Crystals of three elements and their calculated c-axis Drude plasma energy, elastic constant C11 and formation energy

The table below lists the c-axis Drude plasma energy, elastic constant C11 and formation energy of 10 crystals of three elements, all of which were calculated with PBEsol in the unnamed code.

```
crystal  structure  c-axis Drude plasma energy (eV)  C11 (GPa)  formation energy (eV/atom)
HfTaC2      P4/mmm                            6.825      566.3                      -0.864
HfTi2N3     I4/mmm                            3.777      536.5                      -1.885
MgZr2Ti     P4/mmm                            3.545      153.2                      -0.003
Cu2AgIr       P3m1                            5.626      335.2                       0.181
ZrVSi2      P4/mmm                            3.617      175.0                      -0.250
TiTaN2       P-6m2                            5.981      616.3                      -1.572
TaRuGe       P-6m2                            6.902      421.5                      -0.390
Ti2CuRh     P4/mmm                            3.164      203.4                      -0.411
TiTaMo        I4mm                            3.957      286.7                      -0.079
VWGe          I4mm                            6.286      323.0                      -0.077
```

The c-axis Drude plasma energy and the elastic constant C11 broadly rise together: crystals whose c-axis Drude plasma energy is higher usually also have a higher elastic constant C11. An exception to the trend appears when TaRuGe is compared with TiTaN2. The c-axis Drude plasma energy of TaRuGe, 6.902 eV, is higher than that of TiTaN2, 5.981 eV, and still its elastic constant C11 is lower, 421.5 GPa against 616.3 GPa.